Below you find the elastic constant C13, formation energy and elastic constant C33 of 7 crystals of space group P6_3/mmc that contain tin. None of these values were measured. They were calculated with PET-OMAD-S in UPET.

```
crystal  C13 (GPa)  formation energy (eV/atom)  C33 (GPa)
BaSnS3          11                      -1.096      100.6
CaLiSn           2                      -0.459      101.4
LiInSn          19                      -0.196       77.5
KSnP             7                      -0.121       27.5
Al3Sn           53                       0.133       90.7
AlSn2N          49                       0.323       80.7
Sn2CS           54                       0.448      209.8
```

There is a tendency in the table. Crystals with a higher formation energy generally show a higher elastic constant C13. It holds for most crystals, but not necessarily for all. Be careful with this trend. For CaLiSn, the formation energy is -0.459 eV/atom and the elastic constant C13 is 2 GPa. For BaSnS3, the formation energy is -1.096 eV/atom and the elastic constant C13 is 11 GPa. Here the higher formation energy comes with an elastic constant C13 that is lower. The formation energy is highest for Sn2CS. Its value is 0.448 eV/atom. The formation energy is lowest for BaSnS3. Its value is -1.096 eV/atom.